Calculated values of work function and density of states near the Fermi level for films with (110) faces

We calculated the work function and density of states near the Fermi level of 18 films with (110) faces with PBE in Quantum ESPRESSO 7.5. The table reports the results. Before these calculations, the structures were relaxed with PBEsol.

```
crystal        crystal structure                     film  work function (eV)  DOS within 0.2 eV of the Fermi level (states/eV per atom)
B4SbAs3(110)                   –  14 Å, Sb at the surface               4.365                                                       0.05
Ta2VC3(110)               I4/mmm                    4.4 Å               3.441                                                       0.45
CoPt(110)                      –   8 Å, Co at the surface               5.093                                                       1.44
Ti2CN(110)                P4/mmm                    6.4 Å               3.450                                                       0.31
PbBi(110)                      –  12 Å, Pb at the surface               3.789                                                       0.61
Au(110)                      bcc                   11.5 Å               5.079                                                       0.31
HfN(110)               rock salt                   12.7 Å               3.716                                                       0.43
LaAu2(110)                     –   8 Å, Au at the surface               3.397                                                       0.77
Ti(110)                      fcc                   10.0 Å               3.353                                                       1.60
TiAlCoCu(110)               P4mm                    9.9 Å               4.260                                                       0.77
Ta2RuW(110)               P4/mmm                   11.2 Å               4.654                                                       0.75
NaLi(110)                      –  10 Å, Na at the surface               3.116                                                       0.49
CoNiRu2(110)                Pmmm                    8.4 Å               5.095                                                       1.36
AlPd(110)              CsCl type                    4.3 Å               4.763                                                       0.43
ScS(110)               rock salt                    7.3 Å               3.182                                                       0.56
AlGaIrRu(110)               P4mm                    8.5 Å               4.833                                                       0.74
FeRh(110)                      –  10 Å, Fe at the surface               4.824                                                       0.82
LaSb(110)              rock salt                   11.4 Å               3.539                                                       0.39
```

At 1.60 states/eV per atom, the density of states near the Fermi level of Ti(110) is the highest in the table. At the other end stands B4SbAs3(110), with 0.05 states/eV per atom. The work function does not follow the density of states near the Fermi level in any evident way. Averaged over the 3 crystals that contain cobalt, the density of states near the Fermi level is 1.19 states/eV per atom. For the remaining crystals the mean is 0.58 states/eV per atom.